I calculated the outward shift of the neighbours and maximum shift of a host atom of 9 point defects in crystals that contain titanium with PET-OMAD-S, using UPET, and the values are collected in the table below.

```
crystal     crystal structure                                                                  defect  mean outward shift of neighbours (Å)  max. shift of a host atom (Å)
TiCoSi                  P-62m                    Si vacancy (next to 6 Co and 3 Ti), cell of 26 atoms                                 -0.15                           0.54
TiSn3S8                  R-3m                              S vacancy (next to 3 Sn), cell of 23 atoms                                  0.06                           0.39
Ti3NbAl2C2               P3m1              Al-on-C antisite (next to 3 Nb and 3 Ti), cell of 32 atoms                                  0.21                           0.29
Ti3NbSi4                 Pmmm                       Si-on-Ti antisite (site 1 of 3), cell of 32 atoms                                  0.02                           0.24
ZrTiNbN3                 Imm2                                            Nb vacancy, cell of 29 atoms                                  0.06                           0.13
TiAl2Cu                P4/mmm                                     Al-on-Ti antisite, cell of 32 atoms                                 -0.01                           0.11
ZrHfTiN3                 P3m1                                            Zr vacancy, cell of 23 atoms                                  0.05                           0.09
TiN                    I4/mmm  Ti vacancy, +0.75% biaxial strain in the (001) plane, cell of 53 atoms                                  0.05                           0.08
TiTaAl6                  Cmmm                                     Al-on-Ti antisite, cell of 32 atoms                                  0.04                           0.05
```

I can't find any clear relation between outward shift of the neighbours and maximum shift of a host atom in this table.